This table lists the density, formation energy and volume per atom of 9 crystals of space group P3m1 that contain nitrogen, which I calculated with PBEsol in the unnamed plane-wave code. Note on the mean atomic mass: it is derived from the formula, not from the calculations.

```
crystal    mean atomic mass (u)  density (g/cm³)  formation energy (eV/atom)  volume per atom (Å³)
Al2InP2N                     41             3.67                      −0.262                18.459
AlGa3As3N                    59             4.99                      −0.163                19.768
HfTaNb2N4                    75            11.72                      −1.424                10.651
In3P2N                       70             5.31                       0.015                21.896
Li3Ag3AsN                    54             6.16                       0.060                14.611
CrW2MoN4                     71            12.54                      −0.514                 9.460
Al3SbAsN                     49             4.04                      −0.191                19.991
TiTaNb2N4                    59             9.61                      −1.445                10.166
ZrTaNb2N4                    64             9.95                      −1.439                10.722
```

Of all the crystals here, Li3Ag3AsN has the highest formation energy (0.060 eV/atom) and TiTaNb2N4 the lowest formation energy (−1.445 eV/atom). I see a tendency for crystals with a larger volume per atom to have a higher formation energy too, with some exceptions. Against this tendency, the formation energy of Al3SbAsN (−0.191 eV/atom) is lower than that of Li3Ag3AsN (0.060 eV/atom), although Al3SbAsN has a larger volume per atom (19.991 Å³ against 14.611 Å³). I see the same kind of exception for ZrTaNb2N4 and CrW2MoN4. With 10.722 Å³, ZrTaNb2N4 has a larger volume per atom than CrW2MoN4 with 9.460 Å³, but its formation energy of −1.439 eV/atom is lower than the −0.514 eV/atom of CrW2MoN4. For the 3 crystals that contain niobium, the formation energy averages −1.436 eV/atom, against −0.176 eV/atom for the remaining ones. Replacing one element by the next one down its group raises the formation energy each time: TiTaNb2N4 −1.445 eV/atom, ZrTaNb2N4 −1.439 eV/atom, HfTaNb2N4 −1.424 eV/atom.